## Density, volume per atom and band gap across a set of crystals of space group P4/mmm that contain oxygen

Calculated with LDA in GPAW 26.7.0, the density, volume per atom and band gap of 16 crystals of space group P4/mmm that contain oxygen are collected in the table below. Unlike the other columns, the mean atomic mass comes from the formula rather than from the calculations. Band gaps calculated with LDA are usually smaller than measured ones. As volumes from LDA are usually slightly smaller than measured, the resulting densities are usually slightly too high.

```
crystal    density (g/cm³)  mean atomic mass (u)  volume per atom (Å³)  band gap (eV)
Ba2HfGeO6             7.99                 62.18                12.916            1.7
CaZnO2                5.06                 34.36                11.277            0.9
LiGaO2                5.47                 27.17                 8.247            0.9
BaTiSO2               5.36                 49.85                15.454            0.4
CaTaNO2               7.18                 53.41                12.357            0.3
SrCuO2                6.06                 45.79                12.541            0.0
Sr6SnPbO2             5.72                 88.36                25.664            0.0
NbSnPb2O6             9.22                 72.20                13.007            0.0
Ba2InSbO6             7.27                 60.72                13.879            0.0
Sr2TiNbO6             5.68                 41.20                12.048            0.0
SrVSeO2               5.61                 49.91                14.774            0.0
TiMnPb2O6             9.04                 61.32                11.266            0.0
CaCuO2                5.07                 33.91                11.096            0.0
TiVPb2O6              8.87                 60.92                11.404            0.0
TiNbPb2O6             8.82                 65.12                12.261            0.0
TiTaPb2O6             9.95                 73.92                12.335            0.0
```

The density and the mean atomic mass tend to rise together: crystals with a higher density mostly show a higher mean atomic mass. With a density of 8.87 g/cm³, TiVPb2O6 exceeds Sr6SnPbO2 (5.72 g/cm³) in this respect, yet the mean atomic mass of TiVPb2O6, 60.92 u, is lower than that of Sr6SnPbO2, 88.36 u. The lower density of Sr6SnPbO2 comes from its volume per atom of 25.664 Å³, compared with 11.404 Å³ for TiVPb2O6. This outweighs the greater mass of its atoms. Consider Sr6SnPbO2 and Sr2TiNbO6: the densities are nearly equal, 5.72 g/cm³ and 5.68 g/cm³, but the mean atomic masses are 88.36 u and 41.20 u.